# Computed band gaps across crystals of space group R32

We report the band gaps of 9 crystals of space group R32, calculated at the PBE level with ABINIT. Before the calculations, the structures were relaxed using PBEsol. We list the mean atomic mass for reference. It follows from the formula.

| crystal | mean atomic mass (u) | band gap (eV) |
|---|---|---|
| LaAl2BiO6 | 49.78 | 2.8 |
| LaLuAl2O6 | 46.38 | 5.0 |
| ScInO3 | 41.55 | 3.0 |
| LiTa2AgO6 | 57.27 | 2.1 |
| AlInO3 | 37.96 | 2.6 |
| SrZrGa2O6 | 41.43 | 3.3 |
| Na2NbNO6 | 24.89 | 1.9 |
| Hf2ZnHgO6 | 71.89 | 2.0 |
| SrZrAl2O6 | 32.88 | 3.6 |

Across these crystals, the mean atomic mass gives little guide to the band gap. The band gap is largest for LaLuAl2O6 (5.0 eV) and smallest for Na2NbNO6 (1.9 eV).